Computed density of states near the Fermi level and mean nearest-neighbour distance of crystals of space group P4/mmm

For 16 crystals of space group P4/mmm, density of states near the Fermi level and mean nearest-neighbour distance were calculated with revPBE in SIESTA 5.4.2 and are tabulated below.

| crystal | DOS within 0.2 eV of the Fermi level (states/eV per atom) | mean nearest-neighbour distance (Å) |
|---|---|---|
| CuRu2 | 1.61 | 2.514 |
| TiAl | 0.91 | 2.836 |
| Nb2Cu | 0.73 | 2.621 |
| TiNiSi2 | 0.51 | 2.616 |
| NbSF2 | 0.51 | 2.137 |
| ZrNiSi2 | 0.48 | 2.735 |
| HfNiSi2 | 0.48 | 2.721 |
| TiTaN2 | 0.44 | 2.178 |
| Al2Ru | 0.37 | 2.564 |
| Hf3NbN4 | 0.35 | 2.235 |
| TiAlBi2O6 | 0.30 | 2.091 |
| LiAs | 0.27 | 2.893 |
| CsHg4As3 | 0.26 | 2.927 |
| Ba2TiTaO6 | 0.25 | 2.198 |
| Al2NiCu | 0.24 | 2.533 |
| ReWO6 | 0.17 | 1.893 |

The mean nearest-neighbour distance appears unrelated to the density of states near the Fermi level within this set. Crystals that contain copper (3 in total) average 0.86 states/eV per atom in density of states near the Fermi level, the others 0.41 states/eV per atom.